# The longitudinal speed of sound, heat capacity at 300 K and Grüneisen parameter of crystals that contain selenium

The table below lists the longitudinal speed of sound, heat capacity at 300 K and Grüneisen parameter of 9 crystals that contain selenium, calculated with PBEsol in VASP.

```
crystal	structure	longitudinal speed of sound (km/s)	isobaric heat capacity at 300 K (J/(K·mol of atoms))	Grüneisen parameter at 300 K
TiSe	WC type	6.3	23.1	1.5
Ca4SeS3	Pm-3m	6.1	23.7	1.5
NiAsSe	P2_13	5.3	23.9	1.4
Ca3PbSe4	Pm-3m	4.3	24.5	1.6
Mg4TeSe3	Cm	4.2	23.2	0.4
Na2Se	antifluorite	4.2	24.7	1.3
ZnCdSe2	Cm	3.9	23.9	0.6
CdPb2SeS2	P-3m1	3.6	25.1	2.2
CdSe	NiAs type	3.6	25.5	2.4
```

Splitting the table by whether the crystals contain cadmium gives a mean longitudinal speed of sound of 3.7 km/s for those 3 and 5.1 km/s for the rest. Crystals with a higher heat capacity at 300 K tend to have a lower longitudinal speed of sound. The comparison of NiAsSe with Mg4TeSe3 departs from the trend: the heat capacity at 300 K is 23.9 J/(K·mol of atoms) for NiAsSe and 23.2 J/(K·mol of atoms) for Mg4TeSe3, but the longitudinal speed of sound is 5.3 km/s and 4.2 km/s, so NiAsSe has the higher value.